# Calculated Poisson's ratio, mean nearest-neighbour distance and shear modulus for crystals of two elements

Using UPET with PET-MAD-S 1.6, Poisson's ratio, mean nearest-neighbour distance and shear modulus were calculated for 10 crystals of two elements. The table gives the results.

```
crystal,structure,Poisson's ratio,mean nearest-neighbour distance (Å),shear modulus (GPa)
Au3Sn,Imm2,0.44,2.85,11.20
NiSi,P2_13,0.45,2.32,17.51
CdSi4,Fmmm,0.38,2.44,19.46
TaNb,CsCl type,0.40,2.87,26.08
SnS2,Fd-3m,0.25,2.58,28.52
GaP,WC type,0.34,2.59,31.23
LuSe,rock salt,0.33,2.81,33.00
Ga2Ru,P4/mmm,0.25,2.54,73.10
KB6,Pm-3m,0.18,1.88,90.94
NbP,NiAs type,0.23,2.54,112.44
```

In general, the Poisson's ratio falls as the shear modulus rises, with a few departures. LuSe and SnS2 go against this: LuSe has the higher shear modulus (33.00 GPa against 28.52 GPa), yet its Poisson's ratio is higher, 0.33 against 0.25. The shear modulus ranges from 11.20 GPa for Au3Sn to 112.44 GPa for NbP.